# Sulfur vacancies: defect formation energy and gap between filled and empty levels

Each of the 7 sulfur vacancies in the table was calculated with PBE using GPAW 26.7.0, and the columns give their defect formation energy and gap between filled and empty levels.

| crystal | crystal structure | defect | defect formation energy (eV) | gap between filled and empty levels (eV) |
|---|---|---|---|---|
| WSeS | – | S vacancy (site 2 of 3), sheet, cell of 26 atoms | 2.93 | 1.18 |
| Al4SiGeS10 | Pmn2_1 | S vacancy (site 4 of 8), cell of 31 atoms | 0.68 | 1.92 |
| NiS | P4_2/mmc | S vacancy, cell of 31 atoms | 2.49 | 0.03 |
| Zn4CdS5 | R3m | S vacancy (site 1 of 5), cell of 29 atoms | 1.88 | 1.88 |
| Zn6SeS5 | P3m1 | S vacancy (site 5 of 5), cell of 35 atoms | 3.64 | 1.53 |
| ReTeS | F-43m | S vacancy, cell of 23 atoms | 3.63 | 0.00 |
| Zn5CdSeS5 | P3m1 | S vacancy (site 5 of 5), cell of 35 atoms | 1.99 | 1.76 |

The gap between filled and empty levels ranges from 0.00 eV for the S vacancy in ReTeS to 1.92 eV for the S vacancy in Al4SiGeS10. Crystals with a larger gap between filled and empty levels tend to have a lower defect formation energy, although the trend is not without exceptions. The trend does not hold for the S vacancy in Zn6SeS5 and the S vacancy in NiS. With 1.53 eV, the S vacancy in Zn6SeS5 has the larger gap between filled and empty levels (against 0.03 eV for the S vacancy in NiS), but its defect formation energy is higher: 3.64 eV against 2.49 eV. The mean gap between filled and empty levels is 1.72 eV for the 3 crystals that contain zinc and 0.78 eV for all other crystals in the table. We treat the defects as neutral and give their energies for the exchange of atoms with the pure elements.